## Fermi velocities for a set of crystals that contain silicon

Listed below are the calculated Fermi velocities of 8 crystals that contain silicon. The calculations were done with r2SCAN in VASP. We did not relax the structures again. They had already been relaxed with PBEsol. No calculation is needed for the mean atomic mass, which follows from the formula.

\begin{tabular}{lrrr}
\hline
crystal & structure & mean Fermi velocity (×10⁵ m/s) & mean atomic mass (u) \\
\hline
SiPbAs2 & P3m1 & 7.04 & 96.28 \\
Si2Pb & I4/mmm & 11.50 & 87.79 \\
SiGe2Sn & Pmm2 & 10.90 & 73.01 \\
BaSi2 & P-3m1 & 5.94 & 64.50 \\
NiSiN2 & P3m1 & 2.68 & 28.70 \\
ZnSiN2 & P-6m2 & 5.26 & 30.37 \\
Mn3Si & Fm-3m & 2.85 & 48.22 \\
CdSiCS & P3m1 & 2.91 & 46.14 \\
\hline
\end{tabular}

Of all entries, Si2Pb shows the highest Fermi velocity, at 11.50 ×10⁵ m/s, while NiSiN2 shows the lowest Fermi velocity, at 2.68 ×10⁵ m/s. Looking down the table, one sees that the mean atomic mass mostly follows the Fermi velocity: crystals with a higher Fermi velocity usually have a higher mean atomic mass. ZnSiN2 is an exception to this trend: its Fermi velocity is higher than that of Mn3Si (5.26 ×10⁵ m/s against 2.85 ×10⁵ m/s), yet its mean atomic mass is lower (30.37 u against 48.22 u).